Listed here are the formation energy and lattice parameter a of 10 crystals of space group C222 that contain oxygen, as obtained from SevenNet-0+D3(BJ) calculations run in SevenNet.

| crystal | formation energy (eV/atom) | a (Å) |
|---|---|---|
| Si2CO6 | -2.1630 | 4.922 |
| ZrHfGe2O8 | -2.5059 | 5.490 |
| ZrHfSi2O8 | -2.9070 | 5.317 |
| Zr2HfTiO8 | -3.3426 | 5.606 |
| Si2SnO6 | -2.3393 | 5.213 |
| ZrHfTi2O8 | -3.2644 | 5.535 |
| Ti2SiO6 | -2.9290 | 5.628 |
| SiC2O6 | -1.4438 | 4.424 |
| Si2GeO6 | -2.4385 | 5.143 |
| TiSi2O6 | -2.8893 | 5.147 |

On the whole, a higher formation energy goes together with a smaller lattice parameter a in this table. The tendency does not hold for ZrHfGe2O8 and ZrHfSi2O8. With -2.5059 eV/atom against -2.9070 eV/atom, ZrHfGe2O8 has the higher formation energy, but with 5.490 Å against 5.317 Å, its lattice parameter a is larger.